For 12 crystals of space group R3m, effective hole mass, minimum optical phonon frequency and maximum zone-centre phonon frequency without LO shift were calculated with rev-vdW-DF2, using CP2K. The table gives the results.

```
crystal     hole mass (mₑ)  min. optical phonon at Γ (cm⁻¹)  max. phonon at Γ, no LO shift (cm⁻¹)
TiSiC2               1.415                            169.8                                   742
AuCSN                0.555                            -83.9                                  2115
GeSb2Te3Se           0.300                             40.0                                   172
ZnSnS2               0.512                             27.5                                   343
LiCSN                1.336                             94.6                                  2135
GeSnS2               0.361                             53.3                                   237
Al2TeSe              0.315                             56.2                                   438
GeSb2Se4             0.156                             40.5                                   205
Al5As3P2             0.305                             55.4                                   441
ScGeBiTe4            0.226                             31.9                                   218
GeBiSbTe4            0.076                             32.1                                   161
ScSbTeSe2            0.207                             49.8                                   247
```

As a rule, where the maximum zone-centre phonon frequency without LO shift is higher, the effective hole mass is larger too. Against the trend, Al5As3P2 has a higher maximum zone-centre phonon frequency without LO shift than ZnSnS2, 441 cm⁻¹ against 343 cm⁻¹, and an effective hole mass that is smaller, 0.305 mₑ against 0.512 mₑ. With maximum zone-centre phonon frequency without LO shift values of 2115 cm⁻¹ and 2135 cm⁻¹, AuCSN and LiCSN are almost alike. In effective hole mass they are not: 0.555 mₑ against 1.336 mₑ.

Negative entries in the table are imaginary phonon frequencies. A structure with such a mode is not stable in this form.